# Computed minimum direct gap and electron affinity of single layers

All 9 single layers in the table were calculated in VASP 6.6.1 with HSE06, and the minimum direct gap and electron affinity given are the resulting values. Before these calculations, all structures had been relaxed using PBE.

\begin{tabular}{lrr}
\hline
crystal & minimum direct gap (eV) & electron affinity (eV) \\
\hline
Zr2PtSnS8 & 1.74 & 5.3 \\
MgCdBr4 & 4.69 & 3.5 \\
GeSnSe2S2 & 1.13 & 5.5 \\
TlBr & 3.81 & 2.2 \\
HfTeS & 1.17 & 4.5 \\
ZrPtSe4 & 1.30 & 4.8 \\
LiGaCl4 & 4.82 & 4.1 \\
CdBr2 & 4.46 & 3.7 \\
GeSnSe4 & 1.01 & 5.5 \\
\hline
\end{tabular}

Taking only the 3 crystals that contain bromine, the mean electron affinity is 3.1 eV. For the others it is 5.0 eV. Broadly speaking, crystals whose minimum direct gap is larger mostly have a smaller electron affinity. One exception is LiGaCl4 against TlBr: LiGaCl4 has the larger minimum direct gap (4.82 eV against 3.81 eV), yet its electron affinity is larger, at 4.1 eV compared with 2.2 eV.